A table of minimum direct gaps for crystals of two elements

Below are the minimum direct gaps of 15 crystals of two elements. They come from rSCAN calculations in VASP. All geometries had been optimized with PBE+D3(BJ) before this work. The mean atomic mass follows directly from the composition. It is not computed.

| crystal | structure | minimum direct gap (eV) | mean atomic mass (u) |
|---|---|---|---|
| GaS | P6_3/mmc | 2.11 | 50.89 |
| MoS2 | P6_3/mmc | 1.81 | 53.36 |
| SnS2 | P6_3mc | 1.73 | 60.94 |
| GaSe | P6_3/mmc | 1.31 | 74.35 |
| HfS2 | CdI2 type | 2.13 | 80.87 |
| WS2 | R3m | 2.04 | 82.65 |
| WS2 | P6_3/mmc | 1.95 | 82.65 |
| MoSe2 | P6_3/mmc | 1.55 | 84.63 |
| TeSe5 | C2 | 0.36 | 87.08 |
| Sb2Se3 | Pnma | 1.01 | 96.09 |
| InSe | R3m | 0.70 | 96.90 |
| InSe | C2/m | 1.37 | 96.90 |
| GaTe | P6_3/mmc | 0.95 | 98.66 |
| HfSe2 | CdI2 type | 1.67 | 112.14 |
| Bi2Te3 | R-3m | 0.44 | 160.15 |

A trend links the two properties. When the mean atomic mass is higher, the minimum direct gap is usually smaller. An exception is HfSe2. Its mean atomic mass of 112.14 u is higher than the 87.08 u of TeSe5. Its minimum direct gap of 1.67 eV is larger than the 0.36 eV of TeSe5.

Consider GaS 2.11 eV, GaSe 1.31 eV, GaTe 0.95 eV. Here one element is replaced by the next one down its group. Each step lowers the minimum direct gap. On average, the minimum direct gap is 0.58 eV for the 3 crystals that contain tellurium. For the rest, it is 1.61 eV. The minimum direct gap is largest for HfS2, at 2.13 eV, and smallest for TeSe5, at 0.36 eV.